Here are 11 fluorine interstitials. Their gap between filled and empty levels and maximum atomic spin moment were calculated with PBE in SIESTA 5.4.2. Geometries come from an earlier relaxation with PBEsol.

```json
[
  {"crystal": "SiGeO4", "crystal structure": "Cmmm", "defect": "F interstitial, cell of 25 atoms", "gap between filled and empty levels (eV)": 1.35, "max. spin moment of an atom (μB)": 0.59},
  {"crystal": "K3Ta2NbO9", "crystal structure": "P4/mmm", "defect": "F interstitial, cell of 31 atoms", "gap between filled and empty levels (eV)": 1.23, "max. spin moment of an atom (μB)": 0.52},
  {"crystal": "ZnWO4", "crystal structure": "P2/c", "defect": "F interstitial, cell of 25 atoms", "gap between filled and empty levels (eV)": 1.06, "max. spin moment of an atom (μB)": 0.63},
  {"crystal": "CrGaO3", "crystal structure": "R32", "defect": "F interstitial, cell of 41 atoms", "gap between filled and empty levels (eV)": 0.95, "max. spin moment of an atom (μB)": 2.58},
  {"crystal": "Zr3Si3N8", "crystal structure": "R3", "defect": "F interstitial, cell of 29 atoms", "gap between filled and empty levels (eV)": 0.79, "max. spin moment of an atom (μB)": 0.42},
  {"crystal": "CoF2", "crystal structure": "P4_2/mnm", "defect": "F interstitial, cell of 25 atoms", "gap between filled and empty levels (eV)": 0.00, "max. spin moment of an atom (μB)": 2.76},
  {"crystal": "Sc3GaN4", "crystal structure": "P-43m", "defect": "F interstitial, cell of 33 atoms", "gap between filled and empty levels (eV)": 0.00, "max. spin moment of an atom (μB)": 0.14},
  {"crystal": "V2CoO6", "crystal structure": "C2/m", "defect": "F interstitial, cell of 28 atoms", "gap between filled and empty levels (eV)": 0.00, "max. spin moment of an atom (μB)": 2.60},
  {"crystal": "CaF2", "crystal structure": "I4/mmm", "defect": "F interstitial, +1.5% biaxial strain in the (001) plane, cell of 25 atoms", "gap between filled and empty levels (eV)": 0.00, "max. spin moment of an atom (μB)": 0.46},
  {"crystal": "ScAl2InO6", "crystal structure": "R3", "defect": "F interstitial, cell of 41 atoms", "gap between filled and empty levels (eV)": 0.00, "max. spin moment of an atom (μB)": 0.18},
  {"crystal": "ZnGeO3", "crystal structure": "R-3", "defect": "F interstitial, cell of 41 atoms", "gap between filled and empty levels (eV)": 0.00, "max. spin moment of an atom (μB)": 0.25}
]
```

The F interstitial in CoF2 has the largest maximum atomic spin moment (2.76 μB), the F interstitial in Sc3GaN4 the smallest (0.14 μB). I see no consistent link between the maximum atomic spin moment and the gap between filled and empty levels in these data.